The table collects calculated maximum instantaneous d-shell moment and maximum lasting d-shell moment for 15 crystals that contain manganese. The method was PBEsol+DMFT, and the program w2dynamics 1.1.5 on the bands of Quantum ESPRESSO 7.5. The crystal structures had been relaxed beforehand with another method, r2SCAN. DMFT describes the paramagnet at 600 K. The mean atomic mass is not a result of the calculations. It follows directly from the chemical formula.

| crystal | structure | max. instantaneous moment of a d shell (μB) | mean atomic mass (u) | max. lasting moment of a d shell (μB) |
|---|---|---|---|---|
| MnCd2Re5Ge4 | Cmmm | 3.344 | 125.1 | 3.1 |
| Mn3Sn | Cu3Au type | 3.655 | 70.9 | 3.5 |
| Mn3CdGe2 | P6/mmm | 3.153 | 70.4 | 2.9 |
| Mn2Ga | I4/mmm | 2.091 | 59.9 | 0.6 |
| Mn3Ge | Cu3Au type | 3.195 | 59.4 | 2.8 |
| Mn3Ge | P6_3/mmc | 3.380 | 59.4 | 3.1 |
| VMnGaNi | F-43m | 1.981 | 58.6 | 0.5 |
| MnCu3Se2S2 | Cmm2 | 2.746 | 58.5 | 2.2 |
| Mn8Co4SiGe3 | P-43m | 3.578 | 57.6 | 3.4 |
| MnCo | CsCl type | 3.474 | 56.9 | 3.2 |
| VMn3 | Cu3Au type | 2.176 | 53.9 | 0.8 |
| MnCdO3 | I4/mcm | 3.130 | 43.1 | 2.9 |
| MnSi | CsCl type | 1.850 | 41.5 | 0.4 |
| Mn2B | I4/mcm | 1.976 | 40.2 | 0.3 |
| MnNiF6 | R-3 | 3.080 | 28.5 | 3.0 |

There is a tendency for maximum lasting d-shell moment and maximum instantaneous d-shell moment to go together: a larger maximum lasting d-shell moment generally comes with a larger maximum instantaneous d-shell moment. An exception is MnNiF6: its maximum lasting d-shell moment is larger than that of Mn3Ge (Cu3Au type) (3.0 μB against 2.8 μB), yet its maximum instantaneous d-shell moment is smaller (3.080 μB against 3.195 μB). Of all the crystals listed, Mn3Sn has the largest maximum instantaneous d-shell moment (3.655 μB) and MnSi the smallest (1.850 μB).